We use VASP 6.6.1 with HSE06 to calculate the maximum atomic spin moment and gap between filled and empty levels of 11 point defects in crystals that contain strontium. The table shows the results. For the geometry, we rely on a prior relaxation with PBEsol.

```
crystal	crystal structure	defect	max. spin moment of an atom (μB)	gap between filled and empty levels (eV)
SrLa2P2Cl2	Cc	La vacancy (site 2 of 2), cell of 27 atoms	0.1	0.4
BaSrTi2O6	I4mm	16.7% N	0.6	0.3
Ba2SrTi3O9	Amm2	5.56% N	0.6	2.1
SrTi2PbO6	P4mm	8.33% Cl	0.7	0.7
SrGa2Te2Se2	Cccm	Ga vacancy, cell of 27 atoms	0.2	0.0
BaSr2O3	P-3m1	Sr vacancy, cell of 23 atoms	0.3	0.1
SrTiO3	cubic perovskite	12.5% Ce	1.0	0.0
Ba5SrO6	C2/m	Ba vacancy (site 1 of 3), cell of 23 atoms	0.4	0.3
Sr2SbCl	P3m1	Sb vacancy, cell of 35 atoms	0.0	0.7
NaSrAs	P-62m	Se-doped, cell of 27 atoms	0.0	0.0
Sr6HfO8	Fm-3m	12.5% Br	0.0	0.5
```

In this table, the gap between filled and empty levels and the maximum atomic spin moment show no clear relation.